Listed below are the lattice parameter a and density of 10 crystals of space group Pnma that contain germanium, as calculated with SevenNet-0 in SevenNet.

| crystal | a (Å) | density (g/cm³) |
|---|---|---|
| PtGe | 5.77 | 13.18 |
| RhGe | 5.82 | 9.44 |
| Co2Ge | 5.13 | 9.00 |
| PdGe | 5.88 | 8.93 |
| Ni2Ge | 5.16 | 8.84 |
| MoGe2 | 6.52 | 8.28 |
| NiGe | 5.24 | 7.99 |
| ZrGe | 7.26 | 7.07 |
| ZnGeO3 | 5.16 | 6.36 |
| MgGeO3 | 5.20 | 5.03 |

In this table, the density and the lattice parameter a show no clear relation. Of all crystals here, Co2Ge comes out with the smallest lattice parameter a, 5.13 Å. At the other end is ZrGe, with 7.26 Å. Stepping down the group in NiGe 5.24 Å, PdGe 5.88 Å, PtGe 5.77 Å, the lattice parameter a goes up at some steps and down at others.